Here we compare 8 films that contain oxygen. For each one the table gives the ionisation energy and band gap. The values come from PBEsol calculations in the unnamed code.

| crystal | crystal structure | film | ionisation energy (eV) | band gap (eV) |
|---|---|---|---|---|
| Ba3ZnN2O(110) | P4/mmm | 8.6 Å | 2.41 | 0.439 |
| Ca4As2O(100) | I4/mmm | 4.5 Å | 3.21 | 1.061 |
| SrZnO2(010) | Pnma | 8.3 Å | 4.24 | 1.584 |
| ZrHfO4(100) | Pmmn | 8.9 Å | 5.12 | 3.070 |
| LaScO3(001) | Pnma | 11.3 Å | 5.58 | 3.633 |
| Mg2ZnCdO4(11-20) | P3m1 | 6.6 Å | 5.78 | 1.765 |
| ScGaO3(11-20) | R3c | 10.3 Å | 6.94 | 3.167 |
| ZrSiO4(001) | I4_1/a | 10.5 Å | 7.42 | 4.091 |

The ionisation energy and the band gap tend to rise together. A higher ionisation energy usually goes with a larger band gap. An exception is Mg2ZnCdO4(11-20) against ZrHfO4(100). Its ionisation energy is higher (5.78 eV against 5.12 eV), yet its band gap is smaller (1.765 eV against 3.070 eV). Group the crystals. Those that contain zinc (3 of them) average 4.14 eV in ionisation energy. The remaining ones average 5.65 eV. The ionisation energy ranges from 2.41 eV for Ba3ZnN2O(110) to 7.42 eV for ZrSiO4(001).